**Data on minimum direct gap and lattice parameter a for crystals of space group P4/mmm**

Listed below are 14 crystals of space group P4/mmm with their minimum direct gap and lattice parameter a, as obtained from rev-vdW-DF2 calculations in VASP.

| crystal | minimum direct gap (eV) | a (Å) |
|---|---|---|
| LuAl2BiO6 | 3.041 | 5.266 |
| Cs2CdCl2F2 | 3.653 | 4.753 |
| Rb2CdCl2F2 | 3.745 | 4.590 |
| K2CdCl2F2 | 3.858 | 4.490 |
| Pb4Se3S | 0.301 | 4.325 |
| Pb2SeS | 0.258 | 4.293 |
| Pb4SeS3 | 0.282 | 4.251 |
| Li2MgCdF6 | 4.884 | 4.185 |
| HfPbSO2 | 1.520 | 4.112 |
| TaAlPb2O6 | 1.499 | 3.967 |
| Sc2BiIO4 | 2.269 | 3.932 |
| Sc2BiBrO4 | 2.400 | 3.914 |
| Sc2BiClO4 | 2.458 | 3.909 |
| ZnSiF6 | 2.882 | 3.741 |

The data give no consistent trend of lattice parameter a with minimum direct gap.